### Computed density, volume per atom and band gap in crystals of four elements

Below are 18 crystals of four elements. Their density, volume per atom and band gap come from revTPSS calculations run in VASP 6.6.1. The mean atomic mass is read off the formula, so it does not depend on the calculations.

| crystal | density (g/cm³) | volume per atom (Å³) | mean atomic mass (u) | band gap (eV) |
|---|---|---|---|---|
| LaScAl2O6 (P-3m1) | 4.630 | 12.0 | 33.4 | 3.5 |
| ZrHfTi2O8 (I-4) | 6.354 | 10.7 | 41.1 | 3.1 |
| Al2Ga3BN6 (Cm) | 4.854 | 10.2 | 29.8 | 2.8 |
| LaAl2BiO6 (I-42m) | 7.622 | 10.8 | 49.8 | 2.6 |
| Ba2CaMoO6 (Fm-3m) | 5.647 | 14.9 | 50.7 | 2.1 |
| Mg2TaAlO6 (P4/mmm) | 5.181 | 11.3 | 35.3 | 1.8 |
| TaAlPb2O6 (P4/mmm) | 9.686 | 12.3 | 71.8 | 1.4 |
| Sr2ZnTeO6 (Fm-3m) | 6.062 | 12.7 | 46.4 | 1.4 |
| Nb4Fe4SbAs3 (P-43m) | 8.333 | 15.6 | 78.5 | 0.5 |
| Sc4AlGaN6 (Cmmm) | 4.624 | 10.8 | 30.0 | 0.4 |
| Li4Mg8GaAg3 (Pm-3m) | 3.535 | 18.1 | 38.5 | 0.0 |
| MgInB2C2 (Pmm2) | 4.380 | 11.7 | 30.8 | 0.0 |
| HfTiPC (P3m1) | 8.110 | 13.8 | 67.3 | 0.0 |
| TaWSi2C4 (P3m1) | 8.227 | 11.8 | 58.6 | 0.0 |
| TiTaAlMo (F-43m) | 9.070 | 16.1 | 87.9 | 0.0 |
| Al5NiCuPt2 (P3m1) | 7.406 | 16.1 | 71.9 | 0.0 |
| Ti2VWSi4 (Pmmm) | 6.665 | 13.8 | 55.4 | 0.0 |
| Ti2MoSi4Ge2 (C222) | 5.942 | 14.0 | 49.9 | 0.0 |

In most cases a crystal whose mean atomic mass is higher than another's also has a volume per atom that is larger. Compare TaAlPb2O6 and Li4Mg8GaAg3: the mean atomic mass is 71.8 u for TaAlPb2O6 and 38.5 u for Li4Mg8GaAg3, while the volume per atom is 12.3 Å³ and 18.1 Å³. So here the higher mean atomic mass goes with the smaller volume per atom. Averaged over the 3 crystals that contain molybdenum, the volume per atom is 15.0 Å³. Over the rest it is 12.8 Å³. The volume per atom is largest for Li4Mg8GaAg3 (18.1 Å³) and smallest for Al2Ga3BN6 (10.2 Å³).